Here we have 17 crystals of space group Imma. For each one the table gives the density and effective electron mass. These are calculated values, from r2SCAN runs in VASP.

| crystal | density (g/cm³) | electron mass (mₑ) |
|---|---|---|
| ZrSnS4 | 3.91 | 0.27 |
| LiBiTeO6 | 5.26 | 0.37 |
| MgAlInO4 | 4.90 | 0.32 |
| ScAlO3 | 4.20 | 1.62 |
| BaPbO3 | 8.22 | 0.54 |
| Si2GeN4 | 4.98 | 0.32 |
| Si2SnN4 | 5.55 | 0.37 |
| AlInCdO4 | 6.21 | 0.26 |
| ZnAlInO4 | 5.80 | 0.28 |
| LaYZr2O7 | 5.73 | 0.82 |
| PdPbS2 | 7.00 | 0.33 |
| LiBiI4 | 5.11 | 0.39 |
| LaAlO3 | 6.53 | 0.62 |
| LiTaTeO6 | 5.12 | 0.64 |
| Hf2GeN4 | 9.45 | 0.45 |
| BaTi2SnO7 | 5.61 | 0.47 |
| BaLiCuO2 | 4.93 | 0.51 |

Look at the density and effective electron mass columns side by side. No clear trend appears in this set.